Take 9 crystals of space group R-3. Their volume per atom, formation energy and maximum atomic spin moment were worked out with PBE+U in VASP, and that is what the table shows. The mean atomic mass is just the formula worked out, not something the calculations produce.

```
crystal     mean atomic mass (u)  volume per atom (Å³)  formation energy (eV/atom)  max. spin moment of an atom (μB)
Gd3Au5Ru                     173                 21.67                      −0.553                              6.93
BaEu2Au2                     167                 34.37                      −0.636                              6.78
Co7SnO12                      36                  9.17                      −1.245                              1.85
Mn8AgO13                      34                 11.47                      −1.789                              4.04
KV4Cu3O12                     31                 10.15                      −1.907                              0.92
V3FeO7                        29                 11.72                      −2.224                              4.21
BaCr4O8                       36                 13.37                      −2.349                              3.00
BaHf2Ni2O8                    57                 15.19                      −2.442                              2.17
TiCoO3                        31                 10.55                      −2.635                              2.71
```

There is a tendency here: where the maximum atomic spin moment is larger, the volume per atom is usually larger too. Compare Mn8AgO13 with BaHf2Ni2O8. The maximum atomic spin moment is larger for Mn8AgO13 (4.04 μB against 2.17 μB), but the volume per atom of Mn8AgO13 is smaller (11.47 Å³ against 15.19 Å³). The 3 crystals that contain barium have a mean volume per atom of 20.98 Å³, while the others average 12.46 Å³.